The table contains 12 crystals that contain arsenic. For each crystal it shows the elastic constant C33, minimum optical phonon frequency and bulk modulus, calculated with PET-OMAD-S in UPET.

```json
[
  {"crystal": "Ga2In5As6N (R3m)", "C33 (GPa)": 120.8, "min. optical phonon at Γ (cm⁻¹)": 24.7, "bulk modulus (GPa)": 60},
  {"crystal": "Ga7Sb4As3 (R3m)", "C33 (GPa)": 109.8, "min. optical phonon at Γ (cm⁻¹)": 27.7, "bulk modulus (GPa)": 53},
  {"crystal": "In5Sb3As2 (I-4m2)", "C33 (GPa)": 63.2, "min. optical phonon at Γ (cm⁻¹)": 35.8, "bulk modulus (GPa)": 46},
  {"crystal": "Al4Sb3As (P3m1)", "C33 (GPa)": 113.5, "min. optical phonon at Γ (cm⁻¹)": 42.3, "bulk modulus (GPa)": 54},
  {"crystal": "AlTlAsP (R3m)", "C33 (GPa)": 116.4, "min. optical phonon at Γ (cm⁻¹)": 45.9, "bulk modulus (GPa)": 61},
  {"crystal": "Ga3BiAs2 (I-4m2)", "C33 (GPa)": 81.1, "min. optical phonon at Γ (cm⁻¹)": 46.9, "bulk modulus (GPa)": 55},
  {"crystal": "Ga2BSbAs2 (P3m1)", "C33 (GPa)": 156.3, "min. optical phonon at Γ (cm⁻¹)": 50.4, "bulk modulus (GPa)": 74},
  {"crystal": "Al2InAsP2 (P3m1)", "C33 (GPa)": 139.7, "min. optical phonon at Γ (cm⁻¹)": 53.6, "bulk modulus (GPa)": 71},
  {"crystal": "Al6SbAs4P (R3)", "C33 (GPa)": 135.4, "min. optical phonon at Γ (cm⁻¹)": 62.5, "bulk modulus (GPa)": 66},
  {"crystal": "Re3As2S3 (P-62m)", "C33 (GPa)": 220.2, "min. optical phonon at Γ (cm⁻¹)": 78.0, "bulk modulus (GPa)": 174},
  {"crystal": "Al5AsP4 (I-4m2)", "C33 (GPa)": 116.1, "min. optical phonon at Γ (cm⁻¹)": 81.2, "bulk modulus (GPa)": 80},
  {"crystal": "NaMgAs (P4/nmm)", "C33 (GPa)": 60.0, "min. optical phonon at Γ (cm⁻¹)": 85.5, "bulk modulus (GPa)": 32}
]
```

When the crystals are compared by elastic constant C33, those with a higher elastic constant C33 mostly also have a higher bulk modulus. The tendency does not hold for Al6SbAs4P and Al5AsP4. For Al6SbAs4P, the elastic constant C33 is 135.4 GPa and the bulk modulus is 66 GPa. For Al5AsP4, they are 116.1 GPa and 80 GPa. So Al6SbAs4P has the higher elastic constant C33 but the lower bulk modulus. Re3As2S3 has the highest bulk modulus, 174 GPa. NaMgAs has the lowest, 32 GPa. These calculations say nothing about whether every crystal listed can actually be made. Some are known only from calculations.